### Defect formation energy, maximum atomic spin moment and gap between filled and empty levels of point defects in crystals that contain oxygen

The table lists the defect formation energy, maximum atomic spin moment and gap between filled and empty levels of 6 point defects in crystals that contain oxygen, calculated with rVV10 in the unnamed plane-wave code.

| crystal | crystal structure | defect | defect formation energy (eV) | max. spin moment of an atom (μB) | gap between filled and empty levels (eV) |
|---|---|---|---|---|---|
| SnO | Pmn2_1 | H interstitial, +2.4% biaxial strain in the (010) plane, cell of 33 atoms | 1.03 | 0.059 | 0.03 |
| MgO | rock salt | Mg vacancy, cell of 53 atoms | 2.36 | 0.170 | 0.00 |
| Cu2SO4 | Fddd | S-on-Cu antisite, cell of 28 atoms | 0.95 | 0.326 | 0.07 |
| CrO3 | Ama2 | Cr vacancy, cell of 31 atoms | 2.02 | 0.406 | 0.34 |
| Bi2SeO5 | Aem2 | Bi vacancy (site 2 of 3), cell of 31 atoms | 6.28 | 0.527 | 0.56 |
| GeSnO4 | P-3m1 | Sn vacancy, cell of 23 atoms | 9.44 | 0.545 | 0.00 |

In this table, defect formation energy and gap between filled and empty levels show no clear relation. The defects are neutral, and their energies are for atoms exchanged with the pure elements.